### Results for crystals that contain lithium: volume per atom, density and formation energy

This table contains volume per atom, density and formation energy of 11 crystals that contain lithium. The values come from SevenNet-0 calculations run in SevenNet 0.13.0.

```
crystal,volume per atom (Å³),density (g/cm³),formation energy (eV/atom)
Li2PdPbO4 (I-4m2),11.4,7.101,-1.1432
NaLi3Ta4O12 (R32),11.3,7.080,-2.7120
LiLaPbP2 (Pmmm),22.8,6.057,-0.7065
KLiBi2O6 (R3m),15.7,5.938,-0.9732
LiScZn4Ge4 (P4mm),18.3,5.471,-0.1628
LiGaInCuO4 (P3m1),12.7,5.212,-1.4482
Sr2LiRuO6 (I4/m),12.3,5.136,-1.9150
LiAlSi2O6 (C2/c),10.1,3.072,-2.8148
KLiSe2 (P6_3/mmc),28.0,3.021,-0.8918
LiY3TeSeS3 (P-6),37.6,2.832,-1.4255
Li7InO4 (C2/m),12.9,2.431,-1.4294
```

Of all entries, LiY3TeSeS3 shows the largest volume per atom (37.6 Å³) and LiAlSi2O6 the smallest (10.1 Å³). Where the volume per atom is larger, the formation energy is usually higher too. The tendency does not hold for LiY3TeSeS3 compared with LiScZn4Ge4. With volume per atom values of 37.6 Å³ and 18.3 Å³, their formation energies are -1.4255 eV/atom and -0.1628 eV/atom, so the formation energy of LiY3TeSeS3 is lower. Li2PdPbO4 and NaLi3Ta4O12 are nearly matched in volume per atom, at 11.4 Å³ and 11.3 Å³. Their formation energy values, -1.1432 eV/atom and -2.7120 eV/atom, are not.